This table contains 15 crystals that contain aluminium. Their formation energy and volume per atom were not taken from experiment but calculated with SevenNet-0 in SevenNet 0.13.0.

| crystal | structure | formation energy (eV/atom) | volume per atom (Å³) |
|---|---|---|---|
| Al3Ag | P-3m1 | -0.03 | 16.7 |
| Al2CoRu | Heusler | -0.66 | 12.7 |
| Al2CoIr | Heusler | -0.81 | 12.9 |
| MgAl3 | Cmmm | 0.01 | 17.8 |
| Al3In2As5 | R3m | -0.37 | 25.9 |
| ScZn4AlO7 | P6_3/mmc | -2.17 | 11.8 |
| MnAlFeSb | P2_1 | -0.05 | 14.7 |
| AlPtMo6 | P-4m2 | -0.26 | 15.6 |
| AlGaIn2S6 | R3 | -0.62 | 20.4 |
| Al2Ga3InN6 | Cm | -0.70 | 12.0 |
| Al6NiCu4Ru | P2/m | -0.32 | 13.8 |
| Al6PN5 | P3m1 | -1.18 | 11.8 |
| TiAl2Ru | F-43m | -0.56 | 14.7 |
| CaLiAlF6 | P-31c | -3.56 | 12.1 |
| TiAl | Pmma | -0.42 | 16.3 |

The highest formation energy in the table is found for MgAl3 (0.01 eV/atom), the lowest for CaLiAlF6 (-3.56 eV/atom). The volume per atom and the formation energy largely increase together: the higher the formation energy, the larger the volume per atom in most cases. One deviation is found for MnAlFeSb and AlGaIn2S6. The formation energy is -0.05 eV/atom for MnAlFeSb and -0.62 eV/atom for AlGaIn2S6, while the volume per atom is 14.7 Å³ and 20.4 Å³, so the volume per atom of MnAlFeSb is smaller despite its higher formation energy.